### Poisson's ratio and mean nearest-neighbour distance for a set of crystals of space group Cm

The table lists Poisson's ratio and mean nearest-neighbour distance for 15 crystals of space group Cm, calculated with SevenNet-l3i5 in SevenNet.

| crystal | Poisson's ratio | mean nearest-neighbour distance (Å) |
|---|---|---|
| La4Se3SO4 | 0.315 | 2.3841 |
| Si7Ge3 | 0.281 | 2.3849 |
| ZrHf2SnO8 | 0.386 | 2.0697 |
| ScAlGa2O6 | 0.298 | 1.8624 |
| Al5CoCu | 0.343 | 2.5116 |
| AlGaIn2S5O | 0.351 | 2.2962 |
| Zn4TeSeS2 | 0.340 | 2.4281 |
| TaNb2P2C | 0.313 | 2.3500 |
| Ge5Te3SeS | 0.302 | 2.6674 |
| LaScTa2O8 | 0.293 | 1.9933 |
| Si5Ge6Pb | 0.295 | 2.4470 |
| NbW4MoC6 | 0.287 | 2.1899 |
| Ba3PbS2O10 | 0.378 | 1.8220 |
| AlIn4Sb5 | 0.347 | 2.7980 |
| ZrW3Si5 | 0.357 | 2.5856 |

Sorting the entries by mean nearest-neighbour distance does not produce any clear trend in Poisson's ratio. Of all entries, AlIn4Sb5 shows the largest mean nearest-neighbour distance (2.7980 Å) and Ba3PbS2O10 the smallest (1.8220 Å).